Elastic constant C33 and lattice parameter c of crystals of space group P-62m that contain tungsten

The elastic constant C33 and lattice parameter c shown below were computed for 14 crystals of space group P-62m that contain tungsten using PET-OMat-S in UPET.

```
crystal     C33 (GPa)  c (Å)
TaW2N3          570.3  2.913
W6Si2Ge         298.0  3.115
VWSi            312.8  3.156
Ti3W3SiGe2      234.6  3.290
TiWGe           220.4  3.338
NbWSi           301.4  3.361
Hf6Ga2W         124.6  3.732
Co3W3SiGe2      345.6  3.773
CoWGe           323.9  3.827
PdWSi           297.8  3.829
RuWSi           371.7  3.839
AlRuW           205.4  3.866
AlRu3W3Si2      292.0  3.898
PdWGe           264.4  3.911
```

Within this table, the elastic constant C33 and the lattice parameter c show no clear relation to each other. A similar elastic constant C33 does not guarantee a similar lattice parameter c. For W6Si2Ge and PdWSi, the elastic constants C33 are 298.0 GPa and 297.8 GPa, while the lattice parameters c are 3.115 Å and 3.829 Å. In terms of elastic constant C33, the table spans from Hf6Ga2W, at 124.6 GPa, up to TaW2N3, at 570.3 GPa.